This table holds calculated lattice thermal conductivity at 300 K and volume per atom for 8 crystals of three elements. The method is PET-OMat-S+D3(BJ), and the program is UPET 0.3.1.

| crystal | lattice thermal conductivity at 300 K (W/(m K)) | volume per atom (Å³) |
|---|---|---|
| Al2SbP (P-4m2) | 32.31 | 24.3 |
| InAlN2 (R3m) | 86.29 | 13.0 |
| Rb2PtS2 (Immm) | 3.35 | 25.8 |
| MoTeSe (R3m) | 19.44 | 21.7 |
| Rb2PtTe2 (Immm) | 1.78 | 34.1 |
| ScNiSb (half-Heusler) | 15.80 | 18.2 |
| Rb2PtSe2 (Immm) | 2.22 | 28.8 |
| SrMg2Sb2 (P-3m1) | 6.83 | 29.4 |

Lattice thermal conductivity at 300 K ranges from 1.78 W/(m K) for Rb2PtTe2 to 86.29 W/(m K) for InAlN2. By and large, the crystals with the larger volume per atom are those with the lower lattice thermal conductivity at 300 K. Against this tendency, the volume per atom of Al2SbP exceeds that of ScNiSb (24.3 Å³ against 18.2 Å³), while its lattice thermal conductivity at 300 K is higher: 32.31 W/(m K) against 15.80 W/(m K). Mean lattice thermal conductivity at 300 K: 2.45 W/(m K) for the 3 crystals that contain rubidium, 32.13 W/(m K) for the rest. Replacing one element by its heavier group neighbours lowers the lattice thermal conductivity at 300 K each time: Rb2PtS2 3.35 W/(m K), Rb2PtSe2 2.22 W/(m K), Rb2PtTe2 1.78 W/(m K).